### Maximum gap near the Fermi level and distance to the site's neighbours for a set of point defects in crystals that contain hafnium

Below are the maximum gap near the Fermi level and distance to the site's neighbours of 16 point defects in crystals that contain hafnium. They come from PBEsol calculations in VASP.

```
crystal     crystal structure                                                             defect  max. gap near the Fermi level (eV)  mean distance to neighbours (Å)
Hf2SiSnO8               I-4m2                                         Ta-doped, cell of 24 atoms                               3.165                            1.982
Hf2SN2                  P-3m1                                         Ti-doped, cell of 30 atoms                               0.637                            1.989
Ba3HfTi2O9               Amm2                                                            5.56% N                               1.616                            2.008
HfTi3O8                  Cmmm                                                            12.5% N                               1.490                            2.038
Sr2HfTiO6                I4/m                                                            8.33% N                               1.918                            2.045
HfTiSn2S8                C2/m                                                            12.5% N                               0.441                            2.075
ZrHf3O8                  Amm2                                          F-doped, cell of 24 atoms                               4.126                            2.132
Ba2HfTiO6               Fm-3m                                         Bi-doped, cell of 40 atoms                               0.940                            2.137
HfZn2SnO6                  R3                                         Cd-doped, cell of 40 atoms                               2.508                            2.157
HfSnO4                   Cmmm  In-doped, +3% biaxial strain in the (001) plane, cell of 24 atoms                               2.339                            2.181
ZrHfTi2O8                Imm2                                         Bi-doped, cell of 36 atoms                               0.979                            2.193
Zr2HfTiO8                 I-4                                          Y-doped, cell of 48 atoms                               3.392                            2.217
HfWO5                  Pmc2_1                                                              10% P                               0.659                            2.397
SrHfC3N6                   R3                                         Ca-doped, cell of 44 atoms                               3.518                            2.487
SrHfO3                   Pnma                                                            8.33% P                               2.508                            2.511
HfZnCu2Se4                I-4                                         In-doped, cell of 32 atoms                               0.600                            2.714
```

No clear trend connects the maximum gap near the Fermi level with the distance to the site's neighbours in this set.